## Results on effective hole mass and minimum direct gap for crystals of space group Cm

Calculations with AM05 in SIESTA have now been completed for 9 crystals of space group Cm, and the table presents the resulting effective hole mass and minimum direct gap. Structural relaxation had been carried out in advance with PBE, and the resulting geometries were used as given.

```
crystal	hole mass (mₑ)	minimum direct gap (eV)
Si13Ge3	0.17	0.6
MgZn4O5	0.56	1.2
Ge3SnTe3Se	0.28	0.6
Al4Ga3As6P	0.18	1.3
Cd4TeSe2S	0.17	0.5
Si2Ge	0.18	0.5
AlGa2In3N6	0.24	0.6
Sc3AlGa2N6	0.81	2.4
Al2GaIn2P5	0.25	1.6
```

Crystals with a larger minimum direct gap tend to have a larger effective hole mass as well, although the relation is not strict. One departure from the trend concerns Al4Ga3As6P and Ge3SnTe3Se. With a minimum direct gap of 1.3 eV, Al4Ga3As6P lies above Ge3SnTe3Se at 0.6 eV, but its effective hole mass, 0.18 mₑ, is smaller than that of Ge3SnTe3Se, 0.28 mₑ.